**The lattice parameter c and density of crystals of the WC type from calculation**

This table holds calculated lattice parameter c and density for 8 crystals of the WC type. The calculations used GFN1-xTB and were run in tblite 0.8.0.

| crystal | c (Å) | density (g/cm³) |
|---|---|---|
| BP | 2.82 | 3.153 |
| BN | 2.27 | 3.385 |
| TiS | 3.40 | 4.221 |
| TiC | 2.77 | 4.721 |
| InP | 3.40 | 5.818 |
| TiSe | 3.47 | 5.859 |
| VC | 2.65 | 5.864 |
| GeC | 2.81 | 6.199 |

- At the top of the density range is GeC with 6.199 g/cm³, and at the bottom is BP with 3.153 g/cm³.
- Knowing the density of a crystal in this set says little about its lattice parameter c.
- TiSe and VC have nearly the same density (5.859 g/cm³ and 5.864 g/cm³) but clearly different values of the lattice parameter c (3.47 Å and 2.65 Å).
- Averaged over the 3 crystals that contain carbon, the density is 5.595 g/cm³. For the rest it is 4.487 g/cm³.